# Calculated maximum atomic spin moments of crystals that contain chromium

The table below lists the maximum atomic spin moments of 10 crystals that contain chromium, calculated with r2SCAN in VASP 6.6.1. All calculations start from geometries relaxed with PBE+U. The mean atomic mass listed in the table is not a calculated result. It follows directly from the chemical formula.

```
crystal	max. spin moment of an atom (μB)	mean atomic mass (u)
CsCrF4 (P-62m)	2.85	43.48
Mn3Cr3Ag4O12 (F222)	4.17	42.92
Cs2Cr3AgF12 (R-3m)	2.86	42.09
Zn3CrInO6 (R3m)	2.92	41.72
NbCrSnO6 (R3)	1.14	39.96
Ca2NbCrO6 (P2_1/m)	2.80	32.11
MnCrCuF6 (P-31c)	4.62	31.61
Cr2Fe2O7 (C2/m)	3.69	29.79
NaV4Cr3O12 (P1)	3.48	28.74
Na2Li3CrF8 (R-3m)	2.87	19.34
```

MnCrCuF6 shows the largest maximum atomic spin moment, 4.62 μB, whereas NbCrSnO6 shows the smallest, 1.14 μB. For these crystals, knowing the mean atomic mass gives little indication of the maximum atomic spin moment.